Here are the calculated minimum direct gaps of 6 crystals of space group P-3m1. Method: LDA, run in CP2K. The relaxed structures come from r2SCAN+rVV10. Unlike the other columns, the mean atomic mass follows directly from the formula.

| crystal | mean atomic mass (u) | minimum direct gap (eV) |
|---|---|---|
| Sc2Ge2Te5 | 97.0 | 0.8 |
| Ga2Ge2O5 | 40.5 | 1.0 |
| Sc2Ge2O5 | 35.0 | 1.0 |
| Y2Ge2O5 | 44.8 | 0.8 |
| GeSb4Te7 | 121.1 | 0.2 |
| In2Ge2O5 | 50.5 | 0.3 |

Where the minimum direct gap is larger, the mean atomic mass is usually lower. Not all crystals follow this. Sc2Ge2Te5 has a larger minimum direct gap than In2Ge2O5, 0.8 eV against 0.3 eV. Its mean atomic mass, 97.0 u, is still higher than the 50.5 u of In2Ge2O5.